## Band gap on the k-point mesh and maximum atomic spin moment of crystals that contain tungsten

The band gap on the k-point mesh and maximum atomic spin moment listed here for 14 crystals that contain tungsten are calculated values (r2SCAN, VASP). All crystal structures had been relaxed with PBE+U before these calculations. A gap below 0.1 eV counts as zero.

```
crystal	structure	gap on the k-point mesh (eV)	max. spin moment of an atom (μB)
MnFeW2O8	C2/m	0.0	4.53
RbMnW2O8	C2/c	1.1	3.71
KMnW2O8	P-1	1.3	3.71
ScCrWO6	P321	1.7	2.88
Ba4Co6WO16	I-4m2	0.2	2.80
Sr3Cr2WO9	P6_3/mmc	2.0	2.73
VWO3F2	Cmcm	0.6	2.55
Ba2VWO6	Fm-3m	0.4	2.35
CsNiW2O8	P-3m1	0.0	1.99
Rb2CrW5O18	Cmmm	0.0	1.98
VWBiO6	C2/m	0.3	1.90
CsVW2O8	C2/m	0.0	1.79
VAgW2O8	C2/c	0.5	1.79
KVWO6	Ima2	2.2	0.00
```

No consistent trend links band gap on the k-point mesh and maximum atomic spin moment in these data.